This entry collects 10 films with (11-20) faces. For each one I list the band gap, mean nearest-neighbour distance and surface energy, calculated in the unnamed code at the r2SCAN+D3(BJ) level.

```
crystal         crystal structure    film  band gap (eV)  mean nearest-neighbour distance (Å)  surface energy (J/m²)
Ag(11-20)                P6_3/mmc   5.7 Å           0.00                               2.8064                  1.458
KYS2(11-20)                  R-3m   8.1 Å           2.88                               2.7543                  0.877
MoSi2(11-20)               P6_222   6.1 Å           0.00                               2.5038                  2.696
Al2SbP(11-20)                 R3m   6.2 Å           0.34                               2.4162                  0.868
GaInP2(11-20)                P3m1  10.0 Å           1.68                               2.3836                  0.785
ScInN2(11-20)                R-3m   4.9 Å           0.00                               2.1847                  2.762
Ti6NO2(11-20)               P-31m   5.1 Å           0.00                               1.9994                  3.151
TiV2C2(11-20)                R-3m   5.9 Å           0.00                               1.9521                  3.926
CuScO2(11-20)            P6_3/mmc   4.9 Å           2.27                               1.8689                  1.502
CaRu2O6(11-20)              P-31m   5.2 Å           0.29                               1.8648                  0.895
```

Crystals with a larger band gap mostly have a lower surface energy, though not in every case. KYS2(11-20) and GaInP2(11-20) do not fit the trend: band gap 2.88 eV against 1.68 eV, yet surface energy 0.877 J/m² against 0.785 J/m², so the surface energy of KYS2(11-20) is higher.